**Elastic constant C33 and mean nearest-neighbour distance of crystals of space group P3m1 that contain carbon**

The table lists the elastic constant C33 and mean nearest-neighbour distance of 7 crystals of space group P3m1 that contain carbon, which we calculate with PET-OMat-S+D3(BJ) in UPET 0.3.1.

| crystal | C33 (GPa) | mean nearest-neighbour distance (Å) |
|---|---|---|
| Si3GeC4 | 518 | 1.8904 |
| Si7SnC8 | 507 | 1.8925 |
| Si3SnC4 | 466 | 1.9038 |
| Si3PbC4 | 426 | 1.9103 |
| SiSnC2 | 404 | 1.9726 |
| HfSiC2 | 347 | 1.9802 |
| ZrSiC2 | 337 | 1.9832 |

Ranked by elastic constant C33, the crystals fall in precisely the reverse of the order they take by mean nearest-neighbour distance. The elastic constant C33 ranges from 337 GPa for ZrSiC2 to 518 GPa for Si3GeC4.